Computed density, volume per atom and maximum atomic spin moment of crystals that contain iron

For 19 crystals that contain iron, the density, volume per atom and maximum atomic spin moment given here come from r2SCAN calculations run in VASP. Values of mean atomic mass come from the chemical formula rather than from the calculations.

| crystal | mean atomic mass (u) | density (g/cm³) | volume per atom (Å³) | max. spin moment of an atom (μB) |
|---|---|---|---|---|
| Fe3Pb (Fm-3m) | 93.7 | 10.59 | 14.69 | 2.9 |
| FeF3 (ReO3 type) | 28.2 | 3.26 | 14.36 | 4.4 |
| Ba2NbFeO6 (Fm-3m) | 51.9 | 6.46 | 13.35 | 4.1 |
| MnFeNi3Pt3 (P-4m2) | 109.0 | 13.86 | 13.06 | 3.9 |
| SrLaFe2O5 (P4/mmm) | 46.5 | 5.91 | 13.05 | 3.8 |
| Fe6NiPt (P4/mmm) | 73.6 | 9.94 | 12.29 | 3.0 |
| FeNi2Pt (Pm) | 92.1 | 12.48 | 12.26 | 3.3 |
| Mn2Fe4CoNi (P4mm) | 56.4 | 7.76 | 12.06 | 3.4 |
| ZnFe5 (Cmmm) | 57.4 | 7.98 | 11.95 | 2.7 |
| Sc2FeRuO6 (C2/m) | 34.3 | 4.77 | 11.93 | 3.8 |
| HfFe2PbO6 (R32) | 59.3 | 8.45 | 11.66 | 4.1 |
| GaFe6Si (R-3m) | 54.1 | 7.72 | 11.63 | 2.6 |
| Fe13Co3 (P4/mmm) | 56.4 | 8.14 | 11.51 | 2.8 |
| SrHfFe2O6 (R32) | 47.4 | 6.84 | 11.51 | 4.1 |
| FeCo (WC type) | 57.4 | 8.30 | 11.48 | 2.8 |
| AlFe6SnC2 (Fm-3m) | 50.5 | 7.36 | 11.38 | 2.1 |
| FeCo3 (P4/mmm) | 58.2 | 8.73 | 11.06 | 2.8 |
| Fe3Co4Ni2Si3 (P-3m1) | 50.4 | 7.60 | 11.02 | 3.1 |
| MgFeO2 (C2/m) | 28.0 | 4.89 | 9.53 | 3.6 |

In general, the density is higher where the mean atomic mass is higher. The tendency does not hold for Ba2NbFeO6 and Fe3Co4Ni2Si3. With a higher mean atomic mass (51.9 u against 50.4 u), Ba2NbFeO6 still has a lower density (6.46 g/cm³ against 7.60 g/cm³). More room per atom makes Ba2NbFeO6 less dense than Fe3Co4Ni2Si3 even though its atoms are heavier. The volumes per atom are 13.35 Å³ and 11.02 Å³, and density is the mean atomic mass divided by the volume per atom.